Calculated volume per atom and elastic constant C44 for crystals that contain oxygen

Using the chgnet package with CHGNet 0.3.0, the volume per atom and elastic constant C44 were calculated for 11 crystals that contain oxygen, and the results are collected in the table below. The mean atomic mass in the table is not a result of the calculations. It follows directly from the formula of each crystal.

```json
[
  {"crystal": "Mn3SeO6 (R-3)", "volume per atom (Å³)": 11.82, "mean atomic mass (u)": 34.0, "C44 (GPa)": 40.0},
  {"crystal": "La2ScAlO6 (P4/mmm)", "volume per atom (Å³)": 12.28, "mean atomic mass (u)": 44.6, "C44 (GPa)": 61.9},
  {"crystal": "La2AlNiO6 (P4/mmm)", "volume per atom (Å³)": 11.35, "mean atomic mass (u)": 45.9, "C44 (GPa)": 68.1},
  {"crystal": "Ba2Fe2Se2OF2 (I4/mmm)", "volume per atom (Å³)": 20.07, "mean atomic mass (u)": 66.5, "C44 (GPa)": 19.8},
  {"crystal": "MoO3 (P4/nmm)", "volume per atom (Å³)": 14.98, "mean atomic mass (u)": 36.0, "C44 (GPa)": 24.6},
  {"crystal": "Ba2SnO4 (I4/mmm)", "volume per atom (Å³)": 17.09, "mean atomic mass (u)": 65.3, "C44 (GPa)": 32.8},
  {"crystal": "Y2ZnNiO6 (R-3)", "volume per atom (Å³)": 11.09, "mean atomic mass (u)": 39.8, "C44 (GPa)": 46.8},
  {"crystal": "Al2CuO4 (spinel)", "volume per atom (Å³)": 9.68, "mean atomic mass (u)": 25.9, "C44 (GPa)": 74.8},
  {"crystal": "BaNbO3 (cubic perovskite)", "volume per atom (Å³)": 14.32, "mean atomic mass (u)": 55.6, "C44 (GPa)": 39.3},
  {"crystal": "ZnAl2O4 (spinel)", "volume per atom (Å³)": 9.76, "mean atomic mass (u)": 26.2, "C44 (GPa)": 95.4},
  {"crystal": "CrReO6 (P4/mmm)", "volume per atom (Å³)": 13.20, "mean atomic mass (u)": 41.8, "C44 (GPa)": 42.2}
]
```

In most cases, a crystal with a higher elastic constant C44 has a smaller volume per atom. La2ScAlO6 departs from this tendency: its elastic constant C44 is higher than that of Mn3SeO6 (61.9 GPa against 40.0 GPa), yet its volume per atom is larger (12.28 Å³ against 11.82 Å³).

The elastic constant C44 ranges from 19.8 GPa for Ba2Fe2Se2OF2 up to 95.4 GPa for ZnAl2O4. If the table is split, the 4 crystals that contain aluminium give a mean elastic constant C44 of 75.0 GPa, and the remaining crystals give 35.1 GPa.

The calculations describe the crystals as they would be, but they do not show whether all of them can be made. Some exist only on paper.